Computed values of electron affinity and band gap for films that contain gallium

This table records the electron affinity and band gap calculated for 15 films that contain gallium. CP2K was used with PBEsol throughout. The geometries used here came from an earlier relaxation with r2SCAN.

| crystal | crystal structure | film | electron affinity (eV) | band gap (eV) |
|---|---|---|---|---|
| AlGaIn3P5(11-20) | R3m | 4.0 Å | 3.7 | 1.940 |
| ScGaN2(11-20) | P3m1 | 10.1 Å | 2.5 | 1.877 |
| GaInAs2(11-20) | P3m1 | 4.1 Å | 3.7 | 1.749 |
| Al4GaSb2As3(11-20) | R3m | 4.2 Å | 3.7 | 1.637 |
| Ga2BAs3(11-20) | P3m1 | 3.9 Å | 3.8 | 1.587 |
| Al4GaSb5(100) | Imm2 | 4.4 Å | 3.8 | 1.376 |
| InGaZnO4(11-20) | R3m | 8.3 Å | 4.8 | 1.299 |
| Ga2BSbAs2(11-20) | P3m1 | 3.9 Å | 3.9 | 1.270 |
| Ga2In3As3P2(11-20) | R3m | 8.3 Å | 3.8 | 1.144 |
| Al2GaAs2P(11-20) | P3m1 | 7.9 Å | 4.1 | 1.121 |
| Ga3In2As4P(11-20) | R3m | 8.2 Å | 4.0 | 1.031 |
| Ga2AsN(100) | Pmn2_1 | 5.4 Å | 4.2 | 0.924 |
| Al3Ga2Sb4P(11-20) | R3m | 8.5 Å | 4.2 | 0.734 |
| Ga3As2P(100) | I-4m2 | 6.0 Å | 5.0 | 0.197 |
| Ga4CdBi4S(010) | R3m | 6.6 Å | 4.2 | 0.150 |

The calculated electron affinity was largest for Ga3As2P(100) (5.0 eV) and smallest for ScGaN2(11-20) (2.5 eV). Crystals with a larger band gap mostly had a smaller electron affinity. One counterexample was InGaZnO4(11-20), whose band gap of 1.299 eV was larger than that of Ga3In2As4P(11-20), at 1.031 eV. Its electron affinity, 4.8 eV, was nevertheless larger than the 4.0 eV found for Ga3In2As4P(11-20).